### Maximum shift of a host atom, defect formation energy and outward shift of the neighbours for a set of point defects in crystals that contain iron

Below, 14 point defects in crystals that contain iron are listed together with their maximum shift of a host atom, defect formation energy and outward shift of the neighbours. All values were obtained from calculations with PET-OMat-S in UPET.

| crystal | crystal structure | defect | max. shift of a host atom (Å) | defect formation energy (eV) | mean outward shift of neighbours (Å) |
|---|---|---|---|---|---|
| FeCo2WSb2 | Pmma | Sb vacancy (next to 5 Co, 4 Fe and 2 W), cell of 23 atoms | 1.1 | -0.23 | -0.407 |
| FeSb3 | Im-3 | Sb vacancy, cell of 31 atoms | 0.4 | 2.13 | 0.111 |
| GaFe6Bi | P-6m2 | Fe vacancy (site 2 of 2), cell of 23 atoms | 0.3 | 0.57 | -0.018 |
| BaFe2As2 | I4/mmm | Fe vacancy, cell of 24 atoms | 0.2 | 0.44 | -0.141 |
| FePdSi4 | R-3m | Pd vacancy, cell of 23 atoms | 0.2 | 2.74 | -0.064 |
| Fe2Ni | I4/mmm | Fe vacancy, −0.5% biaxial strain in the (001) plane, cell of 26 atoms | 0.1 | 1.59 | -0.042 |
| Fe2B | I4/mcm | Fe vacancy, cell of 23 atoms | 0.1 | 1.57 | -0.029 |
| Fe2Ni2CuAu | Pm | Au vacancy, cell of 35 atoms | 0.1 | 0.91 | -0.069 |
| FeNi4Pd2Pt | Pmm2 | Fe vacancy, −0.5% biaxial strain in the (010) plane, cell of 31 atoms | 0.1 | 1.75 | -0.027 |
| Fe3CoB4 | Amm2 | Fe vacancy (site 1 of 2), cell of 23 atoms | 0.1 | 1.76 | -0.025 |
| FeCoNi | P3m1 | Fe vacancy, +1.5% biaxial strain in the (0001) plane, cell of 26 atoms | 0.0 | 1.58 | -0.025 |
| Fe8Co3Ni | Pm-3m | Ni-on-Co antisite, cell of 24 atoms | 0.0 | -0.10 | 0.025 |
| VFeCoSi | F-43m | Co-on-Fe antisite, cell of 32 atoms | 0.0 | 0.08 | 0.016 |
| Fe8CN | Fm-3m | C-on-N antisite, cell of 40 atoms | 0.0 | 0.86 | 0.002 |

- Values of defect formation energy extend from -0.23 eV, calculated for the Sb vacancy in FeCo2WSb2, up to 2.74 eV, calculated for the Pd vacancy in FePdSi4.
- No consistent connection is found here between maximum shift of a host atom and defect formation energy.
- A mean defect formation energy of 0.62 eV is found for the 5 crystals that contain cobalt. The others average 1.40 eV.

The defects are neutral, and their energies refer to atoms exchanged with the pure elements.